### Band gaps of crystals that contain hydrogen

This table holds calculated values for 7 crystals that contain hydrogen. It gives their band gaps. TPSS in VASP was used. The crystal structures were relaxed beforehand with a different method, r2SCAN. Note on the mean atomic mass: it is taken from the formula. It was not calculated.

| crystal | mean atomic mass (u) | band gap (eV) |
|---|---|---|
| NbHN (Pmn2_1) | 35.97 | 0.0 |
| ZrHfH4 (Fd-3m) | 45.62 | 0.0 |
| ZrHfH4 (R-3m) | 45.62 | 0.0 |
| ScGe3H3S6 (R3m) | 35.25 | 1.4 |
| ScGe3H3O6 (R3m) | 27.84 | 2.1 |
| Na2PtH6 (Fm-3m) | 27.46 | 3.9 |
| H4BrN (P-43m) | 16.32 | 4.5 |

The band gap and the mean atomic mass tend to move in opposite directions. A larger band gap mostly goes with a lower mean atomic mass.